# Results for crystals of space group R-3m that contain nitrogen: mean nearest-neighbour distance, density and band gap

Each row below is one of 11 crystals of space group R-3m that contain nitrogen, with its mean nearest-neighbour distance, density and band gap as calculated by GPAW using r2SCAN.

| crystal | mean nearest-neighbour distance (Å) | density (g/cm³) | band gap (eV) |
|---|---|---|---|
| NaTaN2 | 2.2040 | 8.1 | 1.7 |
| GaInN2 | 2.1923 | 8.0 | 1.0 |
| Ba2BrN | 2.9771 | 5.2 | 1.3 |
| Ba2NCl | 2.9363 | 4.8 | 1.3 |
| SnCN2 | 1.5653 | 4.1 | 0.5 |
| SrCN2 | 1.5799 | 3.1 | 3.6 |
| Li7Cu2N3 | 1.9829 | 2.8 | 0.4 |
| B13N2 | 1.5969 | 2.6 | 0.0 |
| MgCN2 | 1.4666 | 2.5 | 4.3 |
| CaCN2 | 1.5361 | 2.3 | 4.0 |
| KN3 | 1.5905 | 1.7 | 4.7 |

The largest mean nearest-neighbour distance in this set belongs to Ba2BrN (2.9771 Å). The smallest belongs to MgCN2 (1.4666 Å). There is a general trend in the table for the mean nearest-neighbour distance to be larger where the density is higher. An example that goes the other way: the density of SnCN2 (4.1 g/cm³) is higher than that of B13N2 (2.6 g/cm³), and still SnCN2 has a smaller mean nearest-neighbour distance, 1.5653 Å compared with 1.5969 Å. Along MgCN2 1.4666 Å, CaCN2 1.5361 Å, SrCN2 1.5799 Å, where one element descends its group, the mean nearest-neighbour distance climbs steadily from one member to the next.